The table lists the band gap and volume per atom of 6 crystals of space group R-3, calculated with rev-vdW-DF2 in CP2K. The mean atomic mass is not a result of the calculations. It follows from the chemical formula.

| crystal | band gap (eV) | volume per atom (Å³) | mean atomic mass (u) |
|---|---|---|---|
| MgTiO3 | 3.563 | 10.522 | 24.0 |
| CaMgC2O6 | 5.008 | 10.917 | 18.4 |
| Lu4Ti3O12 | 2.656 | 11.091 | 54.5 |
| CaSnO3 | 2.836 | 13.779 | 41.4 |
| TiGeO3 | 1.446 | 14.247 | 33.7 |
| CdPSe3 | 1.025 | 25.212 | 76.1 |

Of the crystals listed, CdPSe3 has the largest volume per atom (25.212 Å³) and MgTiO3 the smallest (10.522 Å³). The volume per atom tends to fall as the band gap rises across the table. CaMgC2O6 and MgTiO3 are one exception. CaMgC2O6 has the larger band gap of the two, 5.008 eV compared with 3.563 eV, while its volume per atom, 10.917 Å³, is larger than that of MgTiO3, 10.522 Å³. The 3 crystals in the table that contain titanium differ in mean volume per atom from the others: 11.953 Å³ compared with 16.636 Å³.